**Band gaps of crystals of space group I4/mcm**

Below are 8 crystals of space group I4/mcm. Their band gaps come from calculations with r2SCAN in VASP 6.6.1. The relaxation of the structures was done beforehand, with PBE. We did not calculate the mean atomic mass. It comes directly from the formula of each crystal.

```
crystal  band gap (eV)  mean atomic mass (u)
Ta2Ni            0.000                   140
Cd5Ge3H          0.000                    87
AgAs2            0.000                    86
Sr5Ge3H          0.000                    73
SrTiO3           2.265                    37
MgTiO3           2.525                    24
CaTiO3           2.652                    27
YAlO3            4.222                    33
```

In most cases, a larger band gap goes with a lower mean atomic mass. There may be exceptions. YAlO3 does not fit the trend when compared with MgTiO3. It has the larger band gap of the two (4.222 eV and 2.525 eV). However, its mean atomic mass is higher (33 u and 24 u). The 4 crystals that contain oxygen have a mean band gap of 2.916 eV. For the rest, the mean is 0.000 eV.